## Elastic constant C33, Poisson's ratio and lattice parameter a of crystals of space group P4/mmm that contain boron

We used UPET with PET-MAD-S 1.6 to calculate the elastic constant C33, Poisson's ratio and lattice parameter a of 8 crystals of space group P4/mmm that contain boron, and the table summarizes what came out.

| crystal | C33 (GPa) | Poisson's ratio | a (Å) |
|---|---|---|---|
| GePbB12 | 363.39 | 0.3408 | 4.1521 |
| LaCd2Ru2B | 179.07 | 0.3116 | 4.2616 |
| Mg3BN3 | 294.36 | 0.3007 | 3.0926 |
| SnPbB12 | 388.26 | 0.2836 | 4.1697 |
| ZrHfB2 | 318.37 | 0.2503 | 3.4444 |
| TaNbB2 | 517.69 | 0.2482 | 3.2636 |
| ScBN2 | 364.60 | 0.2346 | 2.9757 |
| TiNbB2 | 423.81 | 0.2260 | 3.2456 |

The Poisson's ratio is highest for GePbB12 (0.3408) and lowest for TiNbB2 (0.2260). On the whole, crystals with a higher Poisson's ratio tend to have a lower elastic constant C33, although the trend is not without exceptions. A counterexample is GePbB12, whose Poisson's ratio (0.3408) is higher than that of Mg3BN3 (0.3007) but whose elastic constant C33 (363.39 GPa) is higher than the value for Mg3BN3 (294.36 GPa). A similar Poisson's ratio, 0.2503 for ZrHfB2 and 0.2482 for TaNbB2, does not mean a similar elastic constant C33 here: the values are 318.37 GPa and 517.69 GPa.